The table below lists the formation energy, volume per atom and density of 7 crystals that contain rhenium, calculated with optB88-vdW in CP2K. Unlike the other columns, the mean atomic mass is taken from the formula rather than from the calculations.

```
crystal            mean atomic mass (u)  formation energy (eV/atom)  volume per atom (Å³)  density (g/cm³)
ReWMo2S8 (Imm2)                    68.2                     -0.9541                 18.17             6.23
ReWS4 (Pm)                         83.0                     -0.8065                 18.82             7.33
Re3SnSe2S6 (Pm)                    85.6                     -0.3383                 20.31             7.00
Re2W2TeSe7 (Pm)                   118.4                     -0.2491                 21.98             8.94
Re2Te3S (P3m1)                    131.2                      0.1581                 24.47             8.91
Re2Te3Se (P2_1/m)                 139.0                      0.0443                 25.77             8.96
Ta2ReW3 (Cmm2)                    183.3                     -0.0479                 16.50            18.45
```

Formation energy and mean atomic mass follow each other loosely: the crystals with a higher formation energy are mostly those with a higher mean atomic mass. Exceptions exist, such as Re2Te3S compared with Ta2ReW3. The formation energy of Re2Te3S (0.1581 eV/atom) is higher than that of Ta2ReW3 (-0.0479 eV/atom), but its mean atomic mass (131.2 u) is lower than 183.3 u. The mean formation energy is -0.0156 eV/atom for the 3 crystals that contain tellurium and -0.5367 eV/atom for all others in the table. In terms of formation energy, Re2Te3S comes out on top with 0.1581 eV/atom, and ReWMo2S8 at the bottom with -0.9541 eV/atom.

Calculations of this kind do not show whether all of these crystals can actually be made, and some of them exist only on paper.